Computed density, formation energy and mean nearest-neighbour distance for a set of crystals of space group P3m1 that contain nitrogen

The table below lists the density, formation energy and mean nearest-neighbour distance of 7 crystals of space group P3m1 that contain nitrogen, as calculated with PBEsol in VASP.

```
crystal      density (g/cm³)  formation energy (eV/atom)  mean nearest-neighbour distance (Å)
AlB3N4                   3.4                       −1.11                                 1.58
YAl5N6                   3.7                       −1.41                                 1.92
Al3Ga2In3N8              5.6                       −0.64                                 1.96
AlGaSb2N4                5.8                       −0.13                                 2.02
GaIn5N6                  6.8                       −0.09                                 2.10
ZrVN2                    7.0                       −1.50                                 2.14
Sc2Ga3BiN6               7.4                       −0.58                                 2.20
```

The ranking by mean nearest-neighbour distance follows the ranking by density exactly, for every crystal in the table. If the crystals that contain aluminium are taken separately, their 4 values of density average 4.6 g/cm³, whereas the others average 7.1 g/cm³.